**Values of Debye temperature and bulk modulus across crystals that contain aluminium**

We ran TPSS calculations in VASP on 7 crystals that contain aluminium and collected their Debye temperature and bulk modulus in the table below.

| crystal | structure | elastic Debye temperature (K) | bulk modulus (GPa) |
|---|---|---|---|
| AlSb | zinc blende | 285 | 51.7 |
| AlGaSbP | Pmm2 | 338 | 62.4 |
| Al4SbAs3 | P-43m | 356 | 64.7 |
| AlAs | zinc blende | 388 | 70.6 |
| AlP | zinc blende | 549 | 85.8 |
| AlN | zinc blende | 924 | 200.7 |
| AlN | NiAs type | 1087 | 246.9 |

Every crystal holds the same rank in bulk modulus as it does in Debye temperature. Each step down the group in AlN (zinc blende) 924 K, AlP 549 K, AlAs 388 K, AlSb 285 K brings a lower value of the Debye temperature.